Crystals of four elements, calculated mean nearest-neighbour distance and band gap

Calculated values (r2SCAN+rVV10, VASP) of the mean nearest-neighbour distance and band gap are tabulated for 8 crystals of four elements.

```
crystal,structure,mean nearest-neighbour distance (Å),band gap (eV)
Al2GaAs2P,P3m1,2.40,1.592
SrTi2PbO6,P4/mmm,2.12,2.300
AlGaSbP,Pmm2,2.46,0.547
VMoP2Br2,P-6m2,2.48,0.000
Mg2Ge2Te3Se3,Cm,2.64,0.000
Y6ScGaN8,P2/m,2.35,0.723
HfSiGeO6,P2,1.69,4.928
BaLi2Ta2O7,I4/mmm,2.04,2.676
```

The largest mean nearest-neighbour distance in the table is found for Mg2Ge2Te3Se3 (2.64 Å), the smallest for HfSiGeO6 (1.69 Å). Crystals with a larger band gap mostly have a smaller mean nearest-neighbour distance. Al2GaAs2P and Y6ScGaN8 run against this. Al2GaAs2P has the larger band gap (1.592 eV against 0.723 eV), but its mean nearest-neighbour distance, 2.40 Å, is larger than the 2.35 Å of Y6ScGaN8.

These results do not establish that every crystal listed can be made. Some have been described only on paper.